The table lists 10 crystals of space group P-6m2 that contain nitrogen with their formation energy and volume per atom. We calculate all values with PBEsol in VASP 6.6.1.

```
crystal,formation energy (eV/atom),volume per atom (Å³)
CdGeAs4N2,0.50,16.497
RuMoCN,0.16,9.868
MgGeN2,-0.27,10.992
HfMo2N3,-0.90,10.388
TiMo3N4,-0.92,9.728
ScHf4AlN2,-1.10,16.276
ZrTa2N3,-1.24,11.114
Mg2MoN2F,-1.25,11.329
TaNb2VN4,-1.34,10.127
Nb4VN5,-1.34,10.225
```

Compare the volume per atom with the formation energy. No clear trend links them in this set. A similar volume per atom does not mean a similar formation energy. CdGeAs4N2 has 16.497 Å³ and ScHf4AlN2 has 16.276 Å³, but the formation energy is 0.50 eV/atom for CdGeAs4N2 and -1.10 eV/atom for ScHf4AlN2.